A survey of mean nearest-neighbour distance, minimum direct gap and electron affinity in films that contain chlorine

The table below lists the calculated mean nearest-neighbour distance, minimum direct gap and electron affinity of 13 films that contain chlorine, obtained with PBEsol in Quantum ESPRESSO.

```
crystal          crystal structure                   film  mean nearest-neighbour distance (Å)  minimum direct gap (eV)  electron affinity (eV)
AgCl(10-10)               wurtzite                 14.5 Å                               2.4984                     1.41                   4.974
CuCl(110)              zinc blende                  5.6 Å                               2.2429                     1.67                   3.892
BiSeCl(001)                   Pnma                 11.2 Å                               2.7979                     1.74                   4.312
PbCl2(100)                    Pnma                  7.5 Å                               2.7352                     2.84                   2.914
K3S2Cl3O7(010)                   –  8 Å, S at the surface                               1.7995                     3.41                   2.763
ZnCl2(010)                  Pna2_1                  7.8 Å                               2.2007                     3.72                   3.813
Na5BrCl4(11-20)               R-3m                  6.0 Å                               2.7718                     3.81                   2.054
Na3YCl6(11-20)                 R-3                 14.1 Å                               2.6268                     4.56                   2.472
CaCl2(110)                fluorite                  9.4 Å                               2.7289                     4.61                   1.739
LiCl(110)                rock salt                  5.4 Å                               2.4601                     4.68                   1.683
SrClF(11-20)              P6_3/mmc                  6.2 Å                               2.5106                     4.78                   1.415
LaCl3(0001)                 P6_3/m                  4.3 Å                               2.7735                     4.90                   3.391
KCl(001)                 rock salt                  6.2 Å                               3.0815                     5.01                   1.242
```

Of all entries, AgCl(10-10) shows the largest electron affinity, 4.974 eV, and KCl(001) the smallest, 1.242 eV. The electron affinity and the minimum direct gap tend to run counter to each other, with a larger electron affinity generally accompanied by a smaller minimum direct gap. LaCl3(0001) does not fit this tendency: its electron affinity is larger than that of Na5BrCl4(11-20) (3.391 eV against 2.054 eV), yet its minimum direct gap is larger (4.90 eV against 3.81 eV).